# A table of shear modulus and Drude plasma energy for crystals that contain lanthanum

This table covers 10 crystals that contain lanthanum. The shear modulus and Drude plasma energy shown for each were computed with PBEsol, and the runs were done in VASP 6.6.1.

| crystal | structure | shear modulus (GPa) | Drude plasma energy (eV) |
|---|---|---|---|
| LaHfN2 | R-3m | 128.6 | 5.386 |
| LaSi2 | I4_1/amd | 39.2 | 5.295 |
| LaGaRu | P4/nmm | 22.2 | 2.564 |
| La3InC | Pm-3m | 36.5 | 2.885 |
| La3PbC | Pm-3m | 41.9 | 2.813 |
| La3TlC | Pm-3m | 36.5 | 2.983 |
| La2SiGe | Amm2 | 40.6 | 3.301 |
| LaGa3Pt | I4mm | 38.2 | 4.523 |
| LaNi2P2 | I4/mmm | 85.5 | 4.069 |
| LaZrN2 | R-3m | 123.3 | 5.506 |

Of all the crystals listed, LaZrN2 has the highest Drude plasma energy (5.506 eV) and LaGaRu the lowest (2.564 eV). If you sort the crystals by Drude plasma energy, the shear modulus mostly increases along with it, though a few crystals break the pattern. One exception is LaGa3Pt, with a Drude plasma energy of 4.523 eV and a shear modulus of 38.2 GPa, compared with La3PbC, with a Drude plasma energy of 2.813 eV and a shear modulus of 41.9 GPa. Its Drude plasma energy is higher, but its shear modulus is lower. Comparing LaSi2 with LaNi2P2 gives a further exception. The Drude plasma energy is higher for LaSi2 (5.295 eV against 4.069 eV), but the shear modulus of LaSi2 is lower (39.2 GPa against 85.5 GPa). Crystals that contain carbon, 3 in this table, average 2.894 eV in Drude plasma energy, while the others average 4.378 eV. With almost equal Drude plasma energy (5.386 eV for LaHfN2, 5.295 eV for LaSi2), these two still differ clearly in shear modulus: 128.6 GPa against 39.2 GPa.